**Point defects in crystals that contain tellurium and their calculated distance to the site's neighbours and change in volume per atom**

Collected here are the distance to the site's neighbours and change in volume per atom of 11 point defects in crystals that contain tellurium. None of the values is taken from experiment, since each was obtained in a PET-MAD-S 1.6+D3(BJ) calculation with UPET.

| crystal | crystal structure | defect | mean distance to neighbours (Å) | change in volume (%) |
|---|---|---|---|---|
| Mo2TeS3 | P-6m2 | As-doped, cell of 36 atoms | 2.513 | -0.647 |
| W4TeSe6S | P3m1 | Br-doped, cell of 48 atoms | 2.563 | -0.477 |
| Mo2TeSe3 | P3m1 | Br-doped, −3% biaxial strain in the (0001) plane, cell of 24 atoms | 2.578 | 0.292 |
| InTe | R3m | As-doped, cell of 28 atoms | 2.619 | -1.601 |
| ZnCd3Te2Se2 | P3m1 | Al-doped, cell of 32 atoms | 2.624 | -1.083 |
| CdHg2Te3 | Imm2 | Zn-doped, cell of 30 atoms | 2.645 | -1.422 |
| WMoTeS3 | P3m1 | Bi-doped, cell of 24 atoms | 2.868 | 0.681 |
| Te | P3_221 | 5.56% Sb | 2.901 | -3.014 |
| InSb3Te3Se3 | R3m | 16.7% Sn | 2.924 | -0.879 |
| SbTe | P-3m1 | 4.17% Bi | 2.987 | 0.378 |
| BiTe | P-3m1 | Sb-doped, cell of 36 atoms | 3.121 | -0.411 |

No evident connection between the change in volume per atom and the distance to the site's neighbours can be read from the table.